Maximum atomic spin moment and defect formation energy in a set of point defects in crystals that contain sulfur

Calculations with PBE+D3(BJ) in VASP provide the maximum atomic spin moment and defect formation energy of 9 point defects in crystals that contain sulfur, which are given in the table below.

```
crystal,crystal structure,defect,max. spin moment of an atom (μB),defect formation energy (eV)
Mo4TeSe3S4,P3m1,"Se vacancy (site 1 of 3), cell of 35 atoms",0.0,2.9
VMoSe2S2,P3m1,"Se vacancy (next to 3 Mo), cell of 23 atoms",0.8,2.8
Hf2TiS6,P-3m1,"S vacancy (site 2 of 3), cell of 35 atoms",0.5,2.6
VMoTe2S2,P3m1,"V vacancy, cell of 23 atoms",0.1,2.9
Hf2Se3S,P3m1,"Se vacancy (site 6 of 6), cell of 35 atoms",0.0,3.7
VWSe2S2,P3m1,"Se vacancy (next to 3 W), cell of 23 atoms",0.8,2.9
Ga6In2Se5S3,P3m1,"In-on-S antisite (site 2 of 3), cell of 48 atoms",0.1,3.1
NbGaSe2S2,Pm,"Ga vacancy, cell of 23 atoms",0.2,2.3
VMoSe3S,P3m1,"V-on-Mo antisite, cell of 24 atoms",0.8,0.2
```

The highest defect formation energy is found for the Se vacancy in Hf2Se3S and the lowest for the V-on-Mo antisite in VMoSe3S. In general, a higher defect formation energy goes together with a smaller maximum atomic spin moment. Compare the Se vacancy in VWSe2S2 with the Ga vacancy in NbGaSe2S2. The defect formation energy is higher for the Se vacancy in VWSe2S2 (2.9 eV, against 2.3 eV), while the maximum atomic spin moment of the Se vacancy in VWSe2S2 is larger (0.8 μB, against 0.2 μB). Another case that does not follow the tendency concerns the In-on-S antisite in Ga6In2Se5S3 and the Se vacancy in Mo4TeSe3S4. The In-on-S antisite in Ga6In2Se5S3 has the higher defect formation energy of the two (3.1 eV compared with 2.9 eV), whereas its maximum atomic spin moment is larger, at 0.1 μB compared with 0.0 μB for the Se vacancy in Mo4TeSe3S4. Here the defects are neutral, and the energies are for atoms exchanged with the pure elements.